Calculated values of shear modulus and elastic constant C12 are given for 10 crystals that contain iron. The calculations used EAM in LAMMPS 22 Jul 2025.

\begin{tabular}{lrr}
\hline
crystal & shear modulus (GPa) & C12 (GPa) \\
\hline
FeNi6Pt (P4/mmm) & 71 & 158.5 \\
AlFeCo3Pd3 (P-4m2) & 50 & 144.4 \\
Fe2CoPd (I4/mmm) & 47 & 147.1 \\
Fe4Co3Ni (Im-3m) & 61 & 158.8 \\
Fe2PdPt5 (I4/mmm) & 77 & 186.5 \\
Fe2Co3Cu2Pt7 (P4mm) & 60 & 149.0 \\
Fe2Co2Ni3Pt (P4mm) & 58 & 155.7 \\
Fe2Co5Pt3 (P3m1) & 55 & 170.7 \\
FeCo2Ni4Pt (P-4m2) & 64 & 154.8 \\
Fe5Co6NiPt2 (P4mm) & 71 & 193.8 \\
\hline
\end{tabular}

As a tendency, a higher shear modulus goes with a higher elastic constant C12. Compare FeCo2Ni4Pt with Fe2Co5Pt3: the shear modulus is 64 GPa against 55 GPa, so higher for FeCo2Ni4Pt, while the elastic constant C12 of FeCo2Ni4Pt is lower, 154.8 GPa against 170.7 GPa.